I ran r2SCAN calculations in VASP 6.6.1 for 9 crystals of space group F-43m. The table gives their minimum direct gap, formation energy, volume per atom and density.

<table>
<tr><th>crystal</th><th>minimum direct gap (eV)</th><th>formation energy (eV/atom)</th><th>volume per atom (Å³)</th><th>density (g/cm³)</th></tr>
<tr><td>SrCaZrSnO6</td><td>4.72</td><td>-2.9975</td><td>13.659</td><td>5.3</td></tr>
<tr><td>BaLiLaTeO6</td><td>4.00</td><td>-2.5636</td><td>12.761</td><td>6.6</td></tr>
<tr><td>KAgSiF6</td><td>3.80</td><td>-2.8979</td><td>15.415</td><td>3.5</td></tr>
<tr><td>LiLaHfTiO6</td><td>2.92</td><td>-3.3822</td><td>12.471</td><td>6.2</td></tr>
<tr><td>KAgGeF6</td><td>2.71</td><td>-2.4899</td><td>16.546</td><td>3.7</td></tr>
<tr><td>CsRbIn2Cl6</td><td>2.30</td><td>-1.6807</td><td>32.982</td><td>3.3</td></tr>
<tr><td>KAgSnF6</td><td>2.17</td><td>-2.5082</td><td>18.441</td><td>3.8</td></tr>
<tr><td>NaLaCo4O8</td><td>1.79</td><td>-1.7493</td><td>10.846</td><td>5.7</td></tr>
<tr><td>ZnIn4CdO8</td><td>1.73</td><td>-1.7398</td><td>13.419</td><td>6.8</td></tr>
</table>

The minimum direct gap ranges from 1.73 eV for ZnIn4CdO8 to 4.72 eV for SrCaZrSnO6. Crystals with a higher formation energy mostly have a smaller minimum direct gap. It is a tendency, not a strict rule. BaLiLaTeO6 is one case that doesn't fit. Its formation energy of -2.5636 eV/atom is higher than the -3.3822 eV/atom of LiLaHfTiO6. Its minimum direct gap of 4.00 eV is larger than the 2.92 eV of LiLaHfTiO6. Likewise, CsRbIn2Cl6 and NaLaCo4O8 do not follow it. For formation energy, CsRbIn2Cl6 comes out at -1.6807 eV/atom and NaLaCo4O8 at -1.7493 eV/atom, so CsRbIn2Cl6 has the higher formation energy. For minimum direct gap, CsRbIn2Cl6 gives 2.30 eV and NaLaCo4O8 gives 1.79 eV, so the minimum direct gap of CsRbIn2Cl6 is larger. The series KAgSiF6 3.80 eV, KAgGeF6 2.71 eV, KAgSnF6 2.17 eV changes only one element, down the periodic table. The minimum direct gap falls throughout.